Calculated band gap and energy above the bulk for 12 sheets that contain selenium are given in the table. The calculations used r2SCAN+D3(BJ) as implemented in GPAW.

```
crystal,form,band gap (eV),energy above the bulk (J/m²)
TaSeS,2 layers,0.00,0.454
NbMoSe4,single layer,0.00,0.483
HfTaSe2S2,2 layers,0.00,0.413
TiSeS,3 layers,0.00,0.438
TiSn2Se3S3,2 layers,0.26,0.319
Mo4Te2SeS5,2 layers,0.64,0.475
GeSn2Se5S,3 layers,0.66,0.332
W3Se2S4,2 layers,1.24,0.480
In4TeSe2S,2 layers,1.39,0.247
GaIn3Se3S,2 layers,1.49,0.256
W3TeSe2S3,single layer,1.73,0.472
W2Mo2Se3S5,single layer,1.76,0.440
```

In this set of crystals, the band gap and the energy above the bulk do not appear to be related in any clear way. Of the crystals listed, 3 contain tungsten. Their mean band gap is 1.58 eV, while the others have a mean of 0.49 eV.